These are my PBE results from CP2K for 7 single layers that contain carbon, listing the in-plane Young's modulus and band gap of each.

```
crystal  in-plane Young's modulus (N/m)  band gap (eV)
GeSnC2                            116.1            1.7
SnC                                99.2            1.2
C                                 341.9            0.0
Ge3SnC4                           127.2            2.1
GeC                               141.6            2.1
Si5C3                             126.6            1.4
GeSn3C4                           106.9            1.3
```

For these entries the in-plane Young's modulus and the band gap look unrelated, at least without a clear trend one way or the other. I get a mean band gap of 1.8 eV for the 4 crystals that contain germanium and 0.9 eV for all others.